I calculated the band gap, electron affinity and ionisation energy of 8 films with (11-20) faces with PBE0@PBE in GPAW 26.7.0, and the table below lists the results. Before these runs, the structures were relaxed with PBEsol.

| crystal | crystal structure | film | band gap (eV) | electron affinity (eV) | ionisation energy (eV) |
|---|---|---|---|---|---|
| Cd2SeS(11-20) | P3m1 | 8.4 Å | 3.29 | 3.672 | 7.0 |
| NaNbO3(11-20) | R3c | 8.2 Å | 5.41 | 3.269 | 8.7 |
| CaPbTe2(11-20) | R-3m | 6.8 Å | 1.61 | 3.160 | 4.8 |
| Zn2TeS(11-20) | R3m | 6.1 Å | 3.31 | 3.154 | 6.5 |
| GaAl3N4(11-20) | P3m1 | 4.7 Å | 3.77 | 2.883 | 6.7 |
| Cd2PI(11-20) | P3m1 | 4.3 Å | 3.75 | 2.780 | 6.5 |
| MgZnSe2(11-20) | R3m | 4.1 Å | 4.43 | 2.754 | 7.2 |
| BeO(11-20) | wurtzite | 8.1 Å | 8.33 | 0.728 | 9.1 |

Where the ionisation energy is higher, the band gap is usually larger too. The rule is not strict. One exception is Cd2SeS(11-20): its ionisation energy is higher than that of Cd2PI(11-20) (7.0 eV against 6.5 eV), yet its band gap is smaller (3.29 eV against 3.75 eV).